This file covers 12 crystals that contain cadmium. Their band gaps are results of calculations with HSE06@PBE in GPAW, not measured values. Prior to these calculations, all structures had been relaxed using r2SCAN. The column of mean atomic mass is computed from composition, not from the calculations.

```
crystal         structure  band gap (eV)  mean atomic mass (u)
ZnCd3Te4               Pm          1.454                 114.1
Zn3CdTe2S2           Cmm2          1.495                  78.5
Zn3CdHg2S6             P1          1.930                  75.2
Zn2CdS3              P3m1          2.449                  56.6
NaCdCO3F            P-6m2          4.009                  30.6
Zn3CdSe4            P-43m          1.992                  78.1
Cd2TeSe                C2          1.192                 107.8
Mg3Zn2Cd5Se4S6         P1          2.170                  63.7
CdPbTeS               R3m          0.678                 119.8
CdPb2S3              Immm          1.087                 103.8
Cd4HgTe5             Imm2          1.006                 128.8
Cs2Cd2Br5Cl        I4/mmm          1.876                  92.6
```

As a tendency, the mean atomic mass is lower for crystals whose band gap is larger. One case that departs from this is ZnCd3Te4, whose band gap of 1.454 eV exceeds the 1.087 eV of CdPb2S3, while its mean atomic mass of 114.1 u is higher than the 103.8 u of CdPb2S3. Of the crystals listed, 5 contain tellurium. Their mean band gap is 1.165 eV, against 2.216 eV for the remainder.